## Overview of longitudinal speed of sound and transverse speed of sound in crystals of space group P4_2/mmc

We ran PBE calculations in VASP for 7 crystals of space group P4_2/mmc, and the table shows the resulting longitudinal speed of sound and transverse speed of sound.

```
crystal  longitudinal speed of sound (km/s)  transverse speed of sound (km/s)
SrHgN                                  3.22                              1.66
SrInN                                  4.16                              2.41
SrAgN                                  4.45                              2.44
PdS                                    4.63                              1.88
PdO                                    5.09                              2.11
SrLiN                                  5.30                              2.93
NbNiSi                                 5.77                              2.48
```

The transverse speed of sound spans from 1.66 km/s for SrHgN up to 2.93 km/s for SrLiN. There is a general trend in the table for the transverse speed of sound to be higher where the longitudinal speed of sound is higher. An example that goes the other way: the longitudinal speed of sound of PdS (4.63 km/s) is higher than that of SrInN (4.16 km/s), and still PdS has a lower transverse speed of sound, 1.88 km/s compared with 2.41 km/s.